The table lists the volume per atom, band gap and density of 6 crystals of space group Fdd2 that contain oxygen, calculated with PBE in VASP. The formula alone fixes the mean atomic mass, so it is not a result of the calculations.

```
crystal     mean atomic mass (u)  volume per atom (Å³)  band gap (eV)  density (g/cm³)
LiMnPO4                       22                  11.0            1.9             3.38
LiFePO4                       23                  10.6            0.2             3.52
Na2ZnSi2O6                    24                  13.4            3.9             2.97
V2Te2O9                       39                  14.1            2.2             4.55
Ag2O3                         53                  13.2            0.4             6.64
Au2O3                         88                  13.9            0.8            10.55
```

- Crystals with a higher mean atomic mass mostly have a larger volume per atom.
- The tendency does not hold for LiFePO4 against LiMnPO4. With a mean atomic mass of 23 u against 22 u, LiFePO4 still has a volume per atom of 10.6 Å³, which is smaller than the 11.0 Å³ of LiMnPO4.
- At 14.1 Å³, the volume per atom of V2Te2O9 is the largest. At 10.6 Å³, that of LiFePO4 is the smallest.